We calculated the isotopically pure lattice thermal conductivity at 300 K, mean nearest-neighbour distance and density of 7 crystals that contain cadmium with PET-OMAD-S in UPET and give the results in the table.

```
crystal             lattice thermal conductivity at 300 K, single isotopes (W/(m K))  mean nearest-neighbour distance (Å)  density (g/cm³)
MgCdS2 (P-4m2)                                                                  9.86                                2.466            3.534
MgCd2S3 (Imm2)                                                                  9.12                                2.470            3.990
CdAg2SiSe4 (I-42m)                                                              0.63                                2.420            5.591
ZnCd2Te3 (Imm2)                                                                 5.50                                2.694            5.814
CdTe (zinc blende)                                                              7.08                                2.813            5.816
CdHgS2 (P3m1)                                                                   2.21                                2.530            6.256
Cd3HgTe4 (P3m1)                                                                 1.56                                2.814            6.333
```

Sorting by mean nearest-neighbour distance roughly sorts by density as well, in the same direction. This does not hold for MgCdS2 against CdAg2SiSe4. With 2.466 Å its mean nearest-neighbour distance is larger than the 2.420 Å of CdAg2SiSe4, but its density is lower: 3.534 g/cm³ compared with 5.591 g/cm³. Of the crystals in the table, Cd3HgTe4 has the highest density, 6.333 g/cm³, and MgCdS2 the lowest, 3.534 g/cm³. Split by whether they contain sulfur, the crystals give mean densities of 4.593 g/cm³ (the 3 that do) and 5.889 g/cm³ (the rest).